Electron affinity and minimum direct gap calculated for films with (11-20) faces

For 17 films with (11-20) faces, the electron affinity and minimum direct gap were obtained from PBE calculations carried out in GPAW, and the results are compiled below. Prior to these calculations, all structures were relaxed with PBEsol.

```
crystal          crystal structure              film  electron affinity (eV)  minimum direct gap (eV)
HfSiC2(11-20)                  R3m            11.5 Å                   3.110                      0.7
Ca2IN(11-20)                  R-3m             3.8 Å                   1.865                      1.4
Ag2IBr(11-20)                  R3m             8.9 Å                   4.092                      1.8
Al2AsP(11-20)                  R3m            11.8 Å                   4.422                      1.5
TiO2(11-20)                 P6_222             9.5 Å                   4.271                      2.9
Si(11-20)                 P6_3/mmc  15.3 Å, H-capped                   3.628                      1.2
AlGaSbAs(11-20)               P3m1             4.2 Å                   3.725                      1.6
ZnCdSe2(11-20)                P3m1             8.3 Å                   3.996                      1.8
GeSe(11-20)                    R3m             3.9 Å                   3.819                      1.2
Zn2TeSe(11-20)                P3m1            10.3 Å                   3.625                      1.7
Al2InP3(11-20)                P3m1             7.9 Å                   4.087                      1.6
AlGaSbP(11-20)                 R3m             8.2 Å                   4.127                      1.2
B2PN(11-20)                   P3m1            10.1 Å                   4.102                      0.8
HgS(11-20)                wurtzite             8.3 Å                   4.686                      1.0
Al3Sb2As(11-20)               P3m1             4.2 Å                   3.500                      1.8
In2TeC(11-20)                  R3m             5.9 Å                   4.123                      0.4
CdHgSeS(11-20)                 R3m             8.5 Å                   4.528                      1.1
```

With 4.686 eV, the electron affinity of HgS(11-20) is the largest in the set. The smallest electron affinity, 1.865 eV, is calculated for Ca2IN(11-20). A clear connection between minimum direct gap and electron affinity cannot be established from these data.